Formation energy and volume per atom of crystals that contain arsenic

This entry collects the formation energy and volume per atom of 19 crystals that contain arsenic. All values come from PBE calculations run in SIESTA 5.4.2. The calculations leave open whether all of these crystals can be prepared, and some of them exist only as computed structures.

| crystal | structure | formation energy (eV/atom) | volume per atom (Å³) |
|---|---|---|---|
| InNi6As | P4/mmm | −0.09 | 12.4 |
| TaAs | I4_1md | −0.49 | 17.8 |
| SrFe2As2 | I4/mmm | −0.47 | 18.5 |
| AgAs2 | I4/mcm | 0.27 | 20.5 |
| Pb2AsPS6 | C2/m | −0.20 | 21.9 |
| CaAgAs | P-62m | −0.83 | 22.0 |
| Al4Ga2As5P | P3m1 | −0.47 | 23.6 |
| GaAl3As4 | P-43m | −0.48 | 23.9 |
| Au4Pb2SbAsP2 | Cm | 0.07 | 25.2 |
| Ga4SbAs3 | P-43m | −0.29 | 25.7 |
| Ga4In4As5P3 | P3m1 | −0.27 | 26.0 |
| Al3Ga4Sb3As4 | R3m | −0.29 | 26.7 |
| In5BAs4P2 | P1 | −0.07 | 26.8 |
| AlIn2As3 | P3m1 | −0.31 | 27.7 |
| In5As2P3 | I-4m2 | −0.24 | 28.1 |
| AlGa2Sb2As | Imm2 | −0.23 | 28.3 |
| Ga4In4Sb3As5 | P3m1 | −0.20 | 29.6 |
| AlIn3Sb2As2 | Pm | −0.21 | 31.6 |
| In4Sb3As | P3m1 | −0.14 | 35.2 |

At 35.2 Å³, the volume per atom of In4Sb3As is the largest listed, whereas that of InNi6As, at 12.4 Å³, is the smallest. The formation energy and the volume per atom show no clear relation in this table. Separating out the 7 crystals that contain antimony gives a mean volume per atom of 28.9 Å³ for that group and 22.4 Å³ for the remainder.